# Table of formation energy, density of states near the Fermi level and mean nearest-neighbour distance for crystals of four elements

Each row of the table is one of 9 crystals of four elements, with its formation energy, density of states near the Fermi level and mean nearest-neighbour distance as obtained from PBEsol calculations in VASP.

| crystal | structure | formation energy (eV/atom) | DOS within 0.2 eV of the Fermi level (states/eV per atom) | mean nearest-neighbour distance (Å) |
|---|---|---|---|---|
| Al3B2As2N3 | R3m | −0.4721 | 0.1 | 1.8255 |
| Sr2TiBiO6 | Fm-3m | −2.4759 | 0.2 | 2.1556 |
| Ca2SnPbO6 | P4/mmm | −1.8537 | 0.0 | 2.2025 |
| MgPbSeC | R3m | 0.6004 | 0.3 | 2.3191 |
| Pd3IrSi3Ge | Pm | −0.6115 | 0.2 | 2.4188 |
| Al3CoNiRu | P4mm | −0.6552 | 0.4 | 2.4939 |
| GaCu2AgTe4 | I-42m | −0.1055 | 0.6 | 2.5602 |
| NaSr2TaS6 | Fm-3m | −1.0893 | 0.8 | 2.6119 |
| CoPb2TeSe2 | P3m1 | −0.2618 | 0.4 | 2.7116 |

The mean nearest-neighbour distance mostly follows the density of states near the Fermi level, so that a higher density of states near the Fermi level tends to come with a larger mean nearest-neighbour distance. CoPb2TeSe2 and GaCu2AgTe4 are one counterexample. The density of states near the Fermi level of GaCu2AgTe4 (0.6 states/eV per atom) is higher than that of CoPb2TeSe2 (0.4 states/eV per atom), but the mean nearest-neighbour distance of GaCu2AgTe4 (2.5602 Å) is smaller than that of CoPb2TeSe2 (2.7116 Å). The density of states near the Fermi level ranges from 0.0 states/eV per atom for Ca2SnPbO6 to 0.8 states/eV per atom for NaSr2TaS6.